Using Quantum ESPRESSO at the PBE level, I obtained the density and basal-plane Drude plasma energy of 6 crystals of space group P4/mmm, as listed below.

| crystal | density (g/cm³) | basal-plane Drude plasma energy (eV) |
|---|---|---|
| MnGa | 7.7 | 4.969 |
| TiVC2 | 5.4 | 4.637 |
| TaNbC2 | 11.0 | 7.619 |
| TiMo | 7.3 | 6.982 |
| ZrHfN2 | 10.4 | 8.901 |
| CoPd | 10.3 | 6.593 |

In most cases, the crystal with the higher density also has the higher basal-plane Drude plasma energy. One counterexample is MnGa compared with TiMo. Its density is higher (7.7 g/cm³ versus 7.3 g/cm³), while its basal-plane Drude plasma energy is lower (4.969 eV versus 6.982 eV). In this table TaNbC2 has the highest density, 11.0 g/cm³, and TiVC2 the lowest, 5.4 g/cm³.